### The electron affinity, minimum direct gap and ionisation energy of films with (001) faces

The table below lists the electron affinity, minimum direct gap and ionisation energy of 13 films with (001) faces. All values were calculated with HSE06 in VASP 6.6.1. A separate relaxation with PBEsol supplied the crystal structures.

| crystal | crystal structure | film | electron affinity (eV) | minimum direct gap (eV) | ionisation energy (eV) |
|---|---|---|---|---|---|
| NaAsF6(001) | Fm-3m | 4.0 Å | 3.43 | 7.870 | 11.283 |
| SiO2(001) | P4_32_12 | 5.3 Å | 4.16 | 4.998 | 9.148 |
| HfO2(001) | Pbca | 15.1 Å | 3.38 | 4.962 | 8.230 |
| TiO2(001) | Pbcn | 9.8 Å | 3.95 | 4.057 | 7.979 |
| ZrO2(001) | P4_2/mnm | 9.7 Å | 1.65 | 5.421 | 7.059 |
| TeO2(001) | P4_32_12 | 11.2 Å | 2.61 | 4.208 | 6.819 |
| RbBr(001) | – | 10 Å, Rb at the surface | 1.27 | 5.424 | 6.690 |
| PtP2(001) | Pa-3 | 5.7 Å | 4.78 | 1.033 | 5.816 |
| CdS(001) | rock salt | 10.8 Å | 4.37 | 2.630 | 5.696 |
| Si(001) | diamond | 9.5 Å, H-capped | 3.54 | 1.983 | 5.522 |
| Os3Se4S2(001) | – | 9 Å, S at the surface | 4.53 | 0.856 | 5.375 |
| Ag2Te(001) | P2_1/c | 11.4 Å | 4.04 | 0.363 | 4.407 |
| Sc2InN3(001) | – | 10 Å, Sc at the surface | 2.57 | 1.625 | 4.193 |

Where the ionisation energy is higher, the minimum direct gap is usually larger too. One exception is HfO2(001). Its ionisation energy of 8.230 eV exceeds the 6.690 eV of RbBr(001), but its minimum direct gap (4.962 eV) is smaller than that of RbBr(001) (5.424 eV). The minimum direct gap ranges from 0.363 eV for Ag2Te(001) to 7.870 eV for NaAsF6(001).